Here we present elastic constant C11, mean nearest-neighbour distance and maximum zone-centre phonon frequency without LO shift for 8 crystals of space group F-43m, all calculated with EAM in LAMMPS 22 Jul 2025.

```
crystal   C11 (GPa)  mean nearest-neighbour distance (Å)  max. phonon at Γ, no LO shift (cm⁻¹)
TiPd5        207.02                                2.718                                 319.8
CoNi2Pd      128.40                                2.515                                 245.4
TiCu2Au       92.82                                2.692                                 231.7
NiCu2Ag      144.83                                2.599                                 213.3
AlNiCuAu      79.90                                2.632                                 250.3
AlCu2Ag       76.22                                2.664                                 231.3
AlNiWMo      174.98                                2.718                                 280.2
ZrPd5        231.31                                2.746                                 307.5
```

Crystals with a larger mean nearest-neighbour distance tend to have a higher maximum zone-centre phonon frequency without LO shift as well. For TiCu2Au and AlNiCuAu the pattern is reversed: TiCu2Au leads in mean nearest-neighbour distance (2.692 Å against 2.632 Å), yet its maximum zone-centre phonon frequency without LO shift is lower (231.7 cm⁻¹ against 250.3 cm⁻¹). At the two ends of the mean nearest-neighbour distance range sit ZrPd5, with 2.746 Å, and CoNi2Pd, with 2.515 Å.